## Computed Poisson's ratio, elastic constant C12, transverse speed of sound and longitudinal speed of sound for crystals of space group P6_3/mmc

We calculate Poisson's ratio, elastic constant C12, transverse speed of sound and longitudinal speed of sound for 13 crystals of space group P6_3/mmc with r2SCAN, running VASP, and list the results below.

| crystal | Poisson's ratio | C12 (GPa) | transverse speed of sound (km/s) | longitudinal speed of sound (km/s) |
|---|---|---|---|---|
| MoB2 | 0.1854 | 184 | 5.858 | 9.43 |
| Ti3AlC2 | 0.1769 | 80 | 5.715 | 9.12 |
| WN2 | 0.2424 | 207 | 4.419 | 7.58 |
| TiAs | 0.2390 | 76 | 3.691 | 6.30 |
| KTaO2 | 0.2370 | 111 | 3.535 | 6.02 |
| SrGa2P2 | 0.1902 | 32 | 3.532 | 5.71 |
| Hf3AlC2 | 0.1881 | 82 | 3.517 | 5.67 |
| Pd | 0.4346 | 195 | 1.468 | 4.32 |
| BaAgAs | 0.2336 | 35 | 2.260 | 3.83 |
| Sn | 0.2559 | 28 | 2.136 | 3.73 |
| BaAgBi | 0.2372 | 32 | 1.813 | 3.09 |
| BaAuBi | 0.2676 | 48 | 1.630 | 2.89 |
| CsHgSb | 0.2653 | 27 | 1.442 | 2.55 |

We see a general tendency for a higher transverse speed of sound to go with a lower Poisson's ratio. Not every pair follows the pattern. For WN2 and Hf3AlC2, the transverse speeds of sound are 4.419 km/s and 3.517 km/s, so WN2 has the higher transverse speed of sound, yet the Poisson's ratios are 0.2424 and 0.1881, and the Poisson's ratio of WN2 is the higher one.